A table of elastic constant C12, elastic constant C11 and minimum direct gap for crystals of two elements

I calculated the elastic constant C12, elastic constant C11 and minimum direct gap of 11 crystals of two elements with r2SCAN+D3(BJ). The program used was VASP. The results are collected in the table.

```
crystal	C12 (GPa)	C11 (GPa)	minimum direct gap (eV)
CuBr (wurtzite)	46.90	65.18	0.97
CdSe (wurtzite)	46.91	73.87	1.12
CdTe (zinc blende)	36.82	53.22	1.21
SI2 (rutile)	12.42	11.15	1.25
AuBr (P4_2/ncm)	18.88	28.23	1.87
AlAs (zinc blende)	58.29	119.64	2.75
HgCl (I4/mmm)	21.81	22.61	3.33
PBr3 (P6_3)	3.68	13.52	3.42
As2O3 (Fd-3m)	8.51	26.11	4.60
SiC (zinc blende)	137.47	418.89	5.07
CO2 (rutile)	9.03	11.80	7.69
```

Crystals with a higher elastic constant C11 tend to have a higher elastic constant C12 as well. This is a general trend and not a strict rule. The trend does not hold for PBr3 and SI2. PBr3 has an elastic constant C11 of 13.52 GPa, while SI2 has 11.15 GPa. However, PBr3 has an elastic constant C12 of 3.68 GPa, which is lower than the 12.42 GPa of SI2. SiC has an elastic constant C11 of 418.89 GPa. This is the highest elastic constant C11 in the table. SI2 has the lowest elastic constant C11, at 11.15 GPa.